### Density and mean nearest-neighbour distance for crystals of space group Amm2

For 15 crystals of space group Amm2 we ran PET-MAD-S 1.6 calculations in UPET 0.3.1. The table shows the resulting density and mean nearest-neighbour distance.

| crystal | density (g/cm³) | mean nearest-neighbour distance (Å) |
|---|---|---|
| Y2Mg3Cd5 | 5.57 | 2.8438 |
| MgSiSnO5 | 4.68 | 1.8635 |
| Mg2Cd2Te3Se | 4.68 | 2.7180 |
| Al3GaAs3P | 3.78 | 2.4219 |
| Nb3CN2 | 7.50 | 2.0972 |
| ZrNb2N3 | 7.72 | 2.2526 |
| Zr2TiPb3O9 | 7.91 | 2.0621 |
| LiPb | 7.63 | 3.0331 |
| BaTi2PbO6 | 6.96 | 2.0159 |
| TaWMoN3 | 13.47 | 2.1771 |
| Ta2Nb3N5 | 10.86 | 2.2176 |
| In2Cu3Bi | 8.95 | 2.6451 |
| Zr2SnPbH6 | 6.75 | 1.9759 |
| HfNbSi4 | 6.88 | 2.5303 |
| Y2Mg3Ag5 | 5.94 | 2.7502 |

We do not see any clear link between density and mean nearest-neighbour distance for these crystals. ZrNb2N3 and LiPb almost match in density, at 7.72 g/cm³ and 7.63 g/cm³, but differ clearly in mean nearest-neighbour distance, at 2.2526 Å and 3.0331 Å.